Densities of states near the Fermi level across a set of crystals of four elements

The following table summarises calculated densities of states near the Fermi level for 11 crystals of four elements, obtained with MS1 in VASP. Before these calculations, the structures were relaxed with a different method, r2SCAN. Of the quantities in the table, the mean atomic mass is the one that follows from the formula rather than from a calculation.

```
crystal      structure  DOS within 0.2 eV of the Fermi level (states/eV per atom)  mean atomic mass (u)
NiAuPd4Sn2        Pmmm                                                      0.452                 114.8
LaZnAuAs2         P3m1                                                      0.059                 110.2
NiAgPd4Sn2        Pmmm                                                      0.418                 103.7
NiCuPd4Sn2        Pmmm                                                      0.376                  98.2
CoNiPd4Sn2        Pmmm                                                      0.305                  97.6
AlGa4Sb4N          R3m                                                      0.107                  80.7
Ti3TaSi2Ge2       Pmmm                                                      0.532                  65.7
AlGa4As4N          R3m                                                      0.027                  62.0
TiNiSiGe        Pmn2_1                                                      0.276                  51.8
Ti2WSiC4          P3m1                                                      0.316                  44.5
Ti2VSiC4          P3m1                                                      0.336                  27.9
```

Within this set, the mean atomic mass of a crystal gives little indication of its density of states near the Fermi level.